### Crystals with the fluorite structure: density, formation energy and lattice parameter a

The calculations used SevenNet-l3i5 as implemented in SevenNet 0.13.0. They were carried out for 15 crystals with the fluorite structure. The table gives the resulting density, formation energy and lattice parameter a. Unlike the other columns, the mean atomic mass is fixed by the formula.

| crystal | density (g/cm³) | mean atomic mass (u) | formation energy (eV/atom) | a (Å) |
|---|---|---|---|---|
| RuMo2 | 8.8 | 97.7 | 0.7357 | 6.05 |
| SrH2 | 3.0 | 29.9 | −0.5462 | 5.81 |
| TaAl2 | 6.3 | 78.3 | 0.6121 | 6.27 |
| CrH2 | 5.2 | 18.0 | 0.0485 | 4.11 |
| SnF2 | 5.1 | 52.2 | −2.2463 | 5.89 |
| CO2 | 3.3 | 14.7 | 2.0652 | 4.45 |
| SiO2 | 4.1 | 20.0 | −1.5323 | 4.58 |
| HfCl2 | 6.7 | 83.1 | −0.7517 | 6.29 |
| SrCl2 | 3.0 | 52.8 | −2.5287 | 7.04 |
| CoMo2 | 8.8 | 83.6 | 0.5802 | 5.75 |
| CaF2 | 3.1 | 26.0 | −3.9712 | 5.51 |
| CoSi2 | 4.9 | 38.4 | −0.4944 | 5.37 |
| NiW2 | 14.7 | 142.1 | 0.6801 | 5.77 |
| HfS2 | 6.7 | 80.9 | −1.3050 | 6.23 |
| HfSe2 | 7.8 | 112.1 | −1.0269 | 6.58 |

The mean atomic mass and the density tend to rise together. This holds for most, though not necessarily all, entries. Compare SrCl2 with CrH2. SrCl2 has the higher mean atomic mass of the two, 52.8 u against 18.0 u. Its density is still lower, 3.0 g/cm³ against 5.2 g/cm³. This pair is an exception. SrCl2 is less dense than CrH2, although its atoms are heavier. The reason is the space per atom. Each atom of SrCl2 occupies 29.13 Å³. In CrH2 the value is 5.77 Å³.